Band gap and surface energy for a set of films that contain gallium

Calculated values of band gap and surface energy are reported here for 9 films that contain gallium. All calculations used PBE as implemented in VASP 6.6.1.

```
crystal         crystal structure    film  band gap (eV)  surface energy (J/m²)
TiGa3(100)                 I4/mmm   3.8 Å            0.0                   1.37
LiSc2Ga2(100)              P4/mbm  10.3 Å            0.0                   1.35
Ga3SbS4(100)               I4/mmm  11.0 Å            0.0                   0.14
MnGaNiAg(110)                P4mm   4.0 Å            0.0                   1.17
GaP(11-20)                   R-3m   5.8 Å            0.2                   0.84
AlGaAsN(11-20)                R3m   5.3 Å            0.6                   0.37
Sc3GaN4(100)               I4/mmm   6.7 Å            1.0                   1.02
GaAlN2(100)                Pmn2_1   9.5 Å            2.3                   1.92
ScGaO3(11-20)                 R3c   7.8 Å            2.7                   1.26
```

No clear relation between surface energy and band gap is seen in this table.